**Table of band gap and maximum atomic spin moment for crystals that contain oxygen**

For 6 crystals that contain oxygen, band gap and maximum atomic spin moment were computed with LDA+U, using Quantum ESPRESSO, and are collected below. The geometries used here come from an earlier relaxation with PBEsol. Unlike the other columns, the mean atomic mass was not obtained from the calculations. It follows from the formula.

```
crystal	structure	mean atomic mass (u)	band gap (eV)	max. spin moment of an atom (μB)
LiCoPO4	I-4	23	2.96	2.47
MgVO3	Cmcm	25	2.25	0.74
MgV2ZnO6	Amm2	29	2.14	0.75
CrFeO3	R32	31	1.54	3.75
ZnCr2O4	I4_1/amd	33	2.03	2.44
Ca2NiWO6	Fm-3m	42	2.08	1.65
```

Looking down the band gap column, the values run from 1.54 eV for CrFeO3 to 2.96 eV for LiCoPO4. Set side by side, mean atomic mass and band gap mostly run against each other, a higher mean atomic mass going with a smaller band gap. Compared with CrFeO3, Ca2NiWO6 has a higher mean atomic mass, 42 u against 31 u, and nevertheless a larger band gap, 2.08 eV against 1.54 eV.